**Table of mean nearest-neighbour distance, density and formation energy for crystals of space group P3m1**

The table holds calculated mean nearest-neighbour distance, density and formation energy for 8 crystals of space group P3m1. The method was r2SCAN, and the program was VASP 6.6.1. Unlike the other values, the mean atomic mass follows directly from the formula.

| crystal | mean nearest-neighbour distance (Å) | mean atomic mass (u) | density (g/cm³) | formation energy (eV/atom) |
|---|---|---|---|---|
| YAlP2 | 2.45 | 44.5 | 2.88 | -0.8785 |
| Al6PN5 | 1.93 | 21.9 | 3.11 | -1.3358 |
| Mg3HgS4 | 2.46 | 50.2 | 3.56 | -1.2862 |
| Al5GaSb3As3 | 2.52 | 66.2 | 4.21 | -0.3738 |
| MgZn2HgS4 | 2.39 | 60.5 | 4.60 | -0.9224 |
| Al3In3As2N4 | 2.11 | 52.6 | 5.20 | -0.4026 |
| GaIn5As3N3 | 2.50 | 75.9 | 7.41 | 0.1916 |
| TaNbAs2 | 2.60 | 105.9 | 9.41 | 0.1679 |

There is a trend. A higher mean atomic mass tends to go with a higher density. Not every pair follows the trend. Take Al5GaSb3As3 and Al3In3As2N4, with a mean atomic mass of 66.2 u and 52.6 u. The density values are 4.21 g/cm³ and 5.20 g/cm³. So the density of Al5GaSb3As3 is lower, against the trend. Density equals mean atomic mass divided by volume per atom. For Al5GaSb3As3 the volume per atom is 26.12 Å³. For Al3In3As2N4 it is 16.79 Å³. This difference outweighs the heavier atoms of Al5GaSb3As3, and so Al5GaSb3As3 is less dense. The density ranges from 2.88 g/cm³ for YAlP2 to 9.41 g/cm³ for TaNbAs2.